Calculated density and maximum atomic spin moment are given here for 20 crystals of three elements. The method is PBE, and the program is the unnamed code.

| crystal | density (g/cm³) | max. spin moment of an atom (μB) |
|---|---|---|
| PrPd2Sb2 (I4/mmm) | 8.543 | 2.30 |
| MnGaCo2 (Heusler) | 8.626 | 2.66 |
| K3MoI6 (Fm-3m) | 3.489 | 2.25 |
| Ti4Fe3Co (Im-3m) | 6.682 | 0.76 |
| NiAgO2 (P6_3/mmc) | 7.045 | 0.74 |
| FeCoB2 (Pmc2_1) | 7.217 | 1.09 |
| MnZnPd4 (P2_1/m) | 10.096 | 3.89 |
| CsCoCl3 (P6_3/mmc) | 3.509 | 2.48 |
| MgMnSe2 (P-4m2) | 3.821 | 4.07 |
| Al2CoIr (P2_1) | 9.485 | 0.52 |
| FePd2Pt (Fmmm) | 13.062 | 3.21 |
| LaGd3O6 (P3m1) | 7.821 | 6.79 |
| CoNiF4 (Cmmm) | 4.562 | 2.50 |
| MnCuSb (I-4m2) | 7.065 | 3.91 |
| Cs2MnS2 (Ibam) | 3.761 | 4.07 |
| FeCo7Ni8 (Fmmm) | 8.877 | 2.76 |
| YVO3 (cubic perovskite) | 5.584 | 0.78 |
| MnPtSb (I-4m2) | 10.092 | 3.97 |
| MnAl2B6 (R-3m) | 3.960 | 0.91 |
| HfFeGe (P-62m) | 11.034 | 1.02 |

At 13.062 g/cm³, FePd2Pt has the highest density in the table. At the other end stands K3MoI6, with 3.489 g/cm³. Sorting the table by the density does not bring the maximum atomic spin moments into any clear order. Compare NiAgO2 and MnCuSb. Their density is almost equal: 7.045 g/cm³ and 7.065 g/cm³. Their maximum atomic spin moment is not: 0.74 μB and 3.91 μB. Crystals that contain palladium number 3. Their density averages 10.567 g/cm³. The rest average 6.625 g/cm³.